## Calculated band gaps for crystals that contain tin

Below are the calculated band gaps of 8 crystals that contain tin. The calculations used WC as implemented in Quantum ESPRESSO. The crystal structures used here had been relaxed beforehand with PBEsol. The mean atomic mass in the table comes from the formula of each crystal rather than from the calculations.

```
crystal              band gap (eV)  mean atomic mass (u)
SnSiO4 (C222_1)               3.01                  35.1
Hf3SnO8 (Pmmm)                1.96                  65.2
SnO2 (P3_221)                 1.72                  50.2
SiGeSn2O8 (Cmmm)              1.36                  38.8
GeSnO4 (Cmmm)                 0.87                  42.6
HfSn (CsCl type)              0.00                 148.6
Ta3SnTe6 (P6_3/mcm)           0.00                 142.7
SnPb3Te4 (R3m)                0.00                 156.3
```

- In most pairs of crystals, the one with the larger band gap has the lower mean atomic mass.
- The comparison of Hf3SnO8 with SiGeSn2O8 runs against the tendency: the band gap of Hf3SnO8 is larger (1.96 eV against 1.36 eV), whereas its mean atomic mass is higher (65.2 u against 38.8 u).
- The 5 crystals that contain oxygen have a mean band gap of 1.78 eV, compared with 0.00 eV for the others.